What you see in the table are the volume per atom, shear modulus and maximum zone-centre phonon frequency without LO shift of 9 crystals of space group P4/mmm that contain nitrogen, calculated with LDA using VASP. The mean atomic mass is just the formula's atomic masses averaged, so it is not an output of the calculations.

| crystal | volume per atom (Å³) | shear modulus (GPa) | max. phonon at Γ, no LO shift (cm⁻¹) | mean atomic mass (u) |
|---|---|---|---|---|
| Li5GaTeN2 | 14.770 | 25.58 | 827 | 29 |
| ScAlN2 | 9.728 | 187.33 | 647 | 25 |
| ZrHfN2 | 11.369 | 173.44 | 539 | 74 |
| ScGaN2 | 10.206 | 150.60 | 570 | 36 |
| ScInN2 | 11.651 | 127.68 | 520 | 47 |
| Li5AlTeN2 | 14.366 | 29.57 | 828 | 24 |
| Li5ScTeN2 | 14.734 | 35.56 | 696 | 26 |
| YScN2 | 12.558 | 147.72 | 538 | 40 |
| Li5InTeN2 | 15.647 | 26.57 | 794 | 34 |

Of all the crystals here, ScAlN2 has the highest shear modulus, at 187.33 GPa, and Li5GaTeN2 has the lowest, at 25.58 GPa. In general, a higher shear modulus comes with a smaller volume per atom in this table, with some exceptions.

ZrHfN2 and ScGaN2 go against the trend. ZrHfN2 has the higher shear modulus of the two (173.44 GPa versus 150.60 GPa), but its volume per atom of 11.369 Å³ is larger than the 10.206 Å³ we get for ScGaN2. The 4 crystals that contain tellurium have a mean shear modulus of 29.32 GPa. For the rest, the mean is 157.35 GPa. In the series Li5AlTeN2 29.57 GPa, Li5GaTeN2 25.58 GPa, Li5InTeN2 26.57 GPa we swap one element for the next one down its group, and the shear modulus doesn't follow a steady rise or fall.